Calculations with HSE06 in the unnamed code were carried out for 11 crystals that contain aluminium, and the resulting densities of states near the Fermi level are tabulated below. The calculations were performed on structures previously relaxed with r2SCAN. It should be kept in mind that the mean atomic mass depends only on the formula and is not a computed result.

| crystal | structure | DOS within 0.2 eV of the Fermi level (states/eV per atom) | mean atomic mass (u) |
|---|---|---|---|
| TaAlCo2 | Heusler | 0.14 | 81.4 |
| Cr2Al | I4/mmm | 0.47 | 43.7 |
| Ti3NbAl2N2 | P3m1 | 0.34 | 39.8 |
| Al3Ni2Ag | P4/mmm | 0.23 | 51.0 |
| NbAl5Ni2 | I4/mmm | 0.19 | 43.2 |
| ZrHf3Al2C2 | P3m1 | 0.24 | 88.1 |
| AlGa2AsN2 | P3m1 | 0.09 | 44.9 |
| AlGaRu2 | Heusler | 0.64 | 74.7 |
| Y6Al2O | Fm-3m | 0.73 | 67.0 |
| AlCuW | Imma | 0.23 | 91.5 |
| Al2Cu3Ag | P3m1 | 0.25 | 58.7 |

For the crystals listed here, the mean atomic mass cannot be predicted from the density of states near the Fermi level in any clear way. Of the crystals listed, Y6Al2O has the highest density of states near the Fermi level (0.73 states/eV per atom), while AlGa2AsN2 has the lowest density of states near the Fermi level (0.09 states/eV per atom).